The table lists 16 crystals of space group R-3m with their elastic constant C44, elastic constant C11, elastic constant C12 and shear modulus. We calculated these values with MACE-MPA-0, using MACE.

| crystal | C44 (GPa) | C11 (GPa) | C12 (GPa) | shear modulus (GPa) |
|---|---|---|---|---|
| ScZn2Al3O8 | 73.61 | 300.6 | 114.32 | 86 |
| Ge7Se5S2 | 53.19 | 105.7 | 34.52 | 33 |
| Ti3AlN4 | 154.37 | 406.1 | 131.92 | 148 |
| Al2AsP | 49.10 | 150.0 | 64.31 | 43 |
| YInN2 | 61.38 | 271.0 | 99.22 | 71 |
| YZrN2 | 136.79 | 377.4 | 99.77 | 134 |
| Mg3Zn2O5 | 65.18 | 292.1 | 98.63 | 81 |
| Sc2AsS | 77.22 | 162.3 | 42.63 | 61 |
| Co2RhRu | 113.07 | 454.2 | 169.98 | 128 |
| Mn2CdFe4Pb | 27.03 | 183.6 | 84.68 | 26 |
| Sc3NO3 | 62.68 | 233.7 | 126.24 | 59 |
| TaNbGa2Fe4 | 87.98 | 376.1 | 152.46 | 100 |
| MgTl2N2 | 18.07 | 134.7 | 64.03 | 32 |
| Sc2AlGa2N5 | 99.09 | 410.7 | 141.24 | 113 |
| PdPt3 | 43.91 | 328.8 | 190.43 | 56 |
| MgAl2N2 | 34.94 | 306.0 | 87.68 | 74 |

At 454.2 GPa, Co2RhRu shows the highest elastic constant C11 of the set. Ge7Se5S2 shows the lowest, with 105.7 GPa. We observe a positive trend between the elastic constant C11 and the shear modulus. Exceptions may occur. PdPt3 and YInN2 form an exception. PdPt3 leads in elastic constant C11, with 328.8 GPa against 271.0 GPa. Its shear modulus is lower nonetheless, with 56 GPa against 71 GPa.